Listed in this table are 10 crystals of three elements, together with their density and mean nearest-neighbour distance. All values were calculated with PET-OMat-S using UPET.

```
crystal	density (g/cm³)	mean nearest-neighbour distance (Å)
Ta2WC3 (Cmcm)	14.7	2.1939
Ta3IrO8 (P2/m)	10.1	2.0057
YRh2Ge2 (I4/mmm)	8.2	2.6058
InAlSb2 (Ima2)	4.8	2.7436
Al2NiCu (Cm)	5.7	2.5002
Zr2Si3Ge (C2)	5.5	2.6833
AlPO4 (Pnma)	3.3	1.5882
MnCoP (Pnma)	7.1	2.2500
SrCaSi (Pnma)	2.8	3.1250
Li7Ag2N3 (R-3m)	3.6	2.0587
```

No clear relation between the mean nearest-neighbour distance and the density can be discerned in this table. Of the crystals in the table, SrCaSi has the largest mean nearest-neighbour distance, at 3.1250 Å, and AlPO4 the smallest, at 1.5882 Å.